For 6 films that contain manganese, we calculate the net spin moment per atom and electron affinity with PBEsol, running the calculations in Quantum ESPRESSO, and collect the results in the table below.

| crystal | crystal structure | film | net moment per atom (μB) | electron affinity (eV) |
|---|---|---|---|---|
| K2MnF4(001) | I4/mmm | 13.1 Å | 0.714 | 1.089 |
| MnCd2S3(010) | Imm2 | 6.0 Å | 0.833 | 4.133 |
| MnZnCdTe3(010) | Imm2 | 4.4 Å | 0.833 | 4.036 |
| MnO2(001) | Pnma | 7.0 Å | 1.000 | 5.987 |
| MnHgSeS(11-20) | P3m1 | 8.3 Å | 1.250 | 4.653 |
| MnCdTe2(11-20) | P3m1 | 9.0 Å | 1.250 | 4.337 |

Crystals with a larger net spin moment per atom mostly have a larger electron affinity as well. With a net spin moment per atom of 1.250 μB, MnCdTe2(11-20) outranks MnO2(001) at 1.000 μB. Its electron affinity, however, comes out smaller: 4.337 eV for MnCdTe2(11-20) against 5.987 eV for MnO2(001).